**Lattice parameter c and mean nearest-neighbour distance for a set of crystals of space group Pna2_1**

This table contains lattice parameter c and mean nearest-neighbour distance of 10 crystals of space group Pna2_1. The values come from MACE-MPA-0+D3(BJ) calculations run in MACE 0.3.16.

```
crystal   c (Å)  mean nearest-neighbour distance (Å)
MgSiSb2  7.1946                                 2.63
MgZnO2   5.2095                                 1.97
LiNbO3   7.7199                                 1.93
ScAlN2   4.9253                                 1.93
MgGeN2   5.2052                                 1.92
ZnGeN2   5.2240                                 1.91
LiGaO2   5.0447                                 1.89
MgSiN2   4.9733                                 1.82
ZnSiN2   5.0389                                 1.82
LiH3CO3  4.8525                                 1.21
```

The data show a tendency for mean nearest-neighbour distance to increase with lattice parameter c: entries with a larger lattice parameter c mostly have a larger mean nearest-neighbour distance. Compared with ScAlN2, LiGaO2 has a larger lattice parameter c (5.0447 Å against 4.9253 Å) but a smaller mean nearest-neighbour distance (1.89 Å against 1.93 Å), contrary to the tendency.